Crystals that contain sodium: formation energy and volume per atom

In this example, 17 crystals that contain sodium are compared. Their formation energy and volume per atom were calculated with SevenNet-l3i5, using SevenNet.

| crystal | structure | formation energy (eV/atom) | volume per atom (Å³) |
|---|---|---|---|
| NaTaO3 | R-3 | −2.6462 | 13.3 |
| NaZr2BiO6 | P4/mmm | −2.4157 | 14.3 |
| Na2SiO3 | Cmc2_1 | −2.3582 | 13.3 |
| NaHF2 | R-3m | −2.2845 | 12.4 |
| NaLaSn2O6 | P4/mmm | −2.0784 | 13.6 |
| NaBiBr2F2 | P4mm | −1.7858 | 19.8 |
| NaLiY2Se4 | Cm | −1.6751 | 24.7 |
| NaNbSb2O6 | P4mm | −1.6281 | 15.9 |
| Na2BH4ClO4 | P4/nmm | −1.5828 | 10.9 |
| Na2LiSbO4 | P-6m2 | −1.3149 | 13.3 |
| Na2Ta2S5O | I4/mmm | −1.1267 | 20.6 |
| Na3NbS4 | P-43m | −1.0732 | 41.3 |
| NaCuO2 | Cmc2_1 | −0.9504 | 12.4 |
| NaTaN2 | R-3m | −0.9489 | 12.2 |
| NaMgSb | P4/nmm | −0.5199 | 27.8 |
| NaLiB2C2 | P-6m2 | −0.2381 | 8.6 |
| NaAlGe | P4/nmm | −0.2106 | 21.6 |

Of all crystals in the table, NaAlGe has the highest formation energy, −0.2106 eV/atom, while NaTaO3 has the lowest formation energy, −2.6462 eV/atom. If the volume per atom and the formation energy of the crystals are compared, no clear pattern is found. When the mean formation energy is taken separately, −1.7890 eV/atom is obtained for the 9 crystals that contain oxygen and −1.0920 eV/atom for the others. NaHF2 and NaTaN2 have nearly the same volume per atom, 12.4 Å³ and 12.2 Å³, but clearly different values of formation energy: −2.2845 eV/atom for NaHF2 and −0.9489 eV/atom for NaTaN2.